### Crystals that contain barium: mean nearest-neighbour distance and minimum direct gap

The following values of mean nearest-neighbour distance and minimum direct gap were calculated for 9 crystals that contain barium with PBE+D3, using CP2K.

| crystal | structure | mean nearest-neighbour distance (Å) | minimum direct gap (eV) |
|---|---|---|---|
| BaCu2S2 | I4/mmm | 2.570 | 0.3 |
| BaCu2Se2 | I4/mmm | 2.675 | 0.4 |
| BaAg2Se2 | I4/mmm | 2.897 | 0.9 |
| BaAlSiH | P3m1 | 2.146 | 1.3 |
| Ba2S3 | I4_1md | 2.717 | 1.4 |
| BaTe | rock salt | 3.504 | 2.0 |
| BaSrI2F2 | R-3m | 2.988 | 2.7 |
| BaSrAs4O12 | P2/m | 1.964 | 2.9 |
| BaSnF4 | P4/nmm | 2.370 | 3.7 |

BaSnF4 shows the largest minimum direct gap, 3.7 eV, while BaCu2S2 shows the smallest minimum direct gap, 0.3 eV. Within this set, the minimum direct gap does not follow the mean nearest-neighbour distance in any clear way.